The elastic constant C44 and shear modulus of crystals of space group P3m1 that contain gold

The following table gathers calculated elastic constant C44 and shear modulus for 11 crystals of space group P3m1 that contain gold. The calculations were performed in UPET at the PET-OMat-S level.

```
crystal	C44 (GPa)	shear modulus (GPa)
Al3CoAu	72.41	67.32
NiAuSnBi	30.36	27.38
InAuPd2	38.32	24.39
Y2MgAu2Sn	37.35	21.82
CoCuAuSn	33.08	20.23
InCuAuBi	24.78	18.08
Mn3Au2PtSb3	15.31	18.08
InAuPdSb	28.40	17.37
CuAuSnBi	18.20	15.33
AgAuSn2	19.67	12.25
InAgAu4Sn6	14.24	10.29
```

- A higher elastic constant C44 tends to accompany a higher shear modulus in this table.
- The tendency does not hold for Y2MgAu2Sn and NiAuSnBi. Although the elastic constant C44 of Y2MgAu2Sn is higher (37.35 GPa as against 30.36 GPa), its shear modulus of 21.82 GPa is lower than the 27.38 GPa of NiAuSnBi.
- Likewise, AgAuSn2 has a higher elastic constant C44 than Mn3Au2PtSb3 (19.67 GPa and 15.31 GPa respectively), but the shear modulus of AgAuSn2, at 12.25 GPa, is lower than that of Mn3Au2PtSb3, at 18.08 GPa.
- The shear modulus is highest for Al3CoAu, with 67.32 GPa, and lowest for InAgAu4Sn6, with 10.29 GPa.